This table covers 11 crystals of four elements. Its columns give the minimum optical phonon frequency and elastic constant C33, computed with SevenNet-0 using SevenNet.

```
crystal     structure  min. optical phonon at Γ (cm⁻¹)  C33 (GPa)
TaNb2Co8Mo       P3m1                             54.8      307.6
NaAuC2N2          R-3                             24.3       90.9
CdPbTeSe          R3m                             46.5       69.7
NbAlPb2O6      P4/mmm                           −117.1      246.9
AlAgSeO           R3m                             35.5       47.0
ZnCrAlFe         P4mm                            116.7      149.6
TiRuCN            R3m                             40.2      307.5
LaNbInC        P6_3mc                             38.1      175.0
AlInCdO4          R3m                             66.5      246.4
NbCuWO6            R3                             50.3      173.8
Na2TaNbS6          R3                             57.6       62.0
```

In the table, TaNb2Co8Mo has the highest elastic constant C33. That value is 307.6 GPa. At the other end sits AlAgSeO, with 47.0 GPa. Sorting by minimum optical phonon frequency does not sort the elastic constant C33. The two look unrelated in this set of crystals.

If you see a negative phonon frequency below, read it as imaginary. Imaginary frequencies mean the structure is not stable. It would not stay in this form.